Table of Young's modulus, bulk modulus and maximum zone-centre phonon frequency without LO shift for crystals that contain gold

The table below lists Young's modulus, bulk modulus and maximum zone-centre phonon frequency without LO shift for 13 crystals that contain gold, all calculated with PET-OMat-S in UPET 0.3.1.

| crystal | structure | Young's modulus (GPa) | bulk modulus (GPa) | max. phonon at Γ, no LO shift (cm⁻¹) |
|---|---|---|---|---|
| NaAu2 | P6/mmm | 56.8 | 67.0 | 156 |
| Au2SiS3 | Cc | 29.4 | 15.8 | 518 |
| LaNbCoAu | Amm2 | 67.9 | 102.5 | 178 |
| Mn2NiAuBi2 | R3m | 63.1 | 75.1 | 188 |
| NiAuSn8 | C222 | 42.4 | 49.4 | 166 |
| MnAu | CsCl type | 76.2 | 104.3 | 158 |
| Ga4CdAu | Pmn2_1 | 22.4 | 46.8 | 172 |
| Ni2AuPtSi2 | P3m1 | 116.1 | 138.3 | 373 |
| Cd2Au3Pd2Si3 | P2/m | 55.8 | 104.3 | 360 |
| Au2GeSe3 | Imm2 | 38.5 | 54.0 | 225 |
| Zn2CuAuGe2 | R3m | 45.2 | 85.1 | 211 |
| In4CuAu | I422 | 12.9 | 61.4 | 155 |
| LiTlCuAu | F-43m | 47.4 | 65.0 | 302 |

Across these crystals, Young's moduli and maximum zone-centre phonon frequencies without LO shift vary without evident connection. Au2SiS3 shows the highest maximum zone-centre phonon frequency without LO shift in the table (518 cm⁻¹), while In4CuAu shows the lowest (155 cm⁻¹).